# Calculated volume per atom, formation energy and density for crystals that contain cadmium

What follows is a table of 14 crystals that contain cadmium. The volume per atom, formation energy and density in it were calculated at the PET-OMAD-S level with UPET. The mean atomic mass isn't a calculated result. It follows directly from the chemical formula.

\begin{tabular}{lrrrrr}
\hline
crystal & structure & volume per atom (Å³) & formation energy (eV/atom) & density (g/cm³) & mean atomic mass (u) \\
\hline
MgCd2SeS2 & Imm2 & 25.1 & -0.845 & 4.32 & 65.4 \\
Zn4CdSe5 & I-4m2 & 23.4 & -0.644 & 5.45 & 76.9 \\
Zn2Cd2TeSe2S & P2 & 25.6 & -0.554 & 5.45 & 84.1 \\
Cd6TeSe2S3 & Cm & 27.3 & -0.552 & 5.35 & 88.0 \\
CdS & rock salt & 19.7 & -0.546 & 6.08 & 72.2 \\
Cd4HgSeS4 & I-4m2 & 25.5 & -0.527 & 5.58 & 85.7 \\
ZnCd3HgSe5 & Cc & 27.0 & -0.509 & 6.15 & 99.8 \\
Cd3TeSeS & Imm2 & 28.8 & -0.504 & 5.53 & 96.0 \\
Zn3Cd5Te8 & Cm & 31.8 & -0.379 & 5.81 & 111.2 \\
SrGa2Cd2 & I4/mmm & 22.7 & -0.376 & 6.61 & 90.4 \\
AlGaCdTe4 & I-4 & 31.5 & -0.360 & 5.41 & 102.8 \\
CdHg2Te3 & P3m1 & 34.5 & -0.214 & 7.19 & 149.4 \\
CdCu & P4mm & 15.4 & 0.030 & 9.46 & 88.0 \\
CdGeP2 & Cm & 22.7 & 0.041 & 4.51 & 61.7 \\
\hline
\end{tabular}

The largest volume per atom in the table belongs to CdHg2Te3 (34.5 Å³). The smallest belongs to CdCu (15.4 Å³). Looking down the columns, crystals with a larger volume per atom usually also show a higher mean atomic mass.

Compare MgCd2SeS2 with CdCu. Although MgCd2SeS2 has the larger volume per atom, 25.1 Å³ against 15.4 Å³, its mean atomic mass of 65.4 u is lower than that of CdCu, 88.0 u. Zn2Cd2TeSe2S and SrGa2Cd2 are also an exception. The volume per atom of Zn2Cd2TeSe2S (25.6 Å³) is larger than that of SrGa2Cd2 (22.7 Å³), and still the mean atomic mass of Zn2Cd2TeSe2S (84.1 u) is lower than the 90.4 u of SrGa2Cd2. Averaged over the 6 crystals that contain tellurium, the volume per atom comes to 29.9 Å³, compared with 22.7 Å³ for the remaining ones.